# Calculated substitution energy, distance to the site's neighbours and change in volume per atom of point defects in crystals that contain osmium

Here are the calculated substitution energy, distance to the site's neighbours and change in volume per atom of 7 point defects in crystals that contain osmium. Method: PET-OMat-S, run in UPET 0.3.1.

\begin{tabular}{lrrrrr}
\hline
crystal & crystal structure & defect & substitution energy (eV) & mean distance to neighbours (Å) & change in volume (\%) \\
\hline
OsB2 & Pmmn & Fe-doped, cell of 24 atoms & -0.174 & 2.145 & -2.1 \\
ZrOs2 & P6\_3/mmc & W-doped, cell of 36 atoms & 2.255 & 3.067 & -0.7 \\
RbOs2O6 & Fd-3m & Ru-doped, cell of 36 atoms & 0.084 & 1.952 & -0.3 \\
HfOs & R-3m & Nb-doped, +2\% biaxial strain in the (111) plane, cell of 32 atoms & 1.216 & 2.816 & -0.2 \\
Ba2NaOsO6 & Fm-3m & Rb-doped, cell of 40 atoms & 2.873 & 3.047 & 0.5 \\
Ti2MnOs & Heusler & Zn-doped, cell of 32 atoms & -0.052 & 2.701 & 0.7 \\
TiOs & CsCl type & Au-doped, cell of 32 atoms & 1.411 & 2.735 & 0.9 \\
\hline
\end{tabular}

A higher substitution energy tends to go with a larger distance to the site's neighbours. Ru-doped RbOs2O6 and Fe-doped OsB2 break the trend. With 0.084 eV, the substitution energy of Ru-doped RbOs2O6 is higher than the -0.174 eV of Fe-doped OsB2. The distance to the site's neighbours of Ru-doped RbOs2O6 is smaller, though: 1.952 Å against 2.145 Å. The substitution energy is highest for Rb-doped Ba2NaOsO6, with 2.873 eV, and lowest for Fe-doped OsB2, with -0.174 eV. All defects are neutral, and their energies refer to exchange of atoms with the pure elements.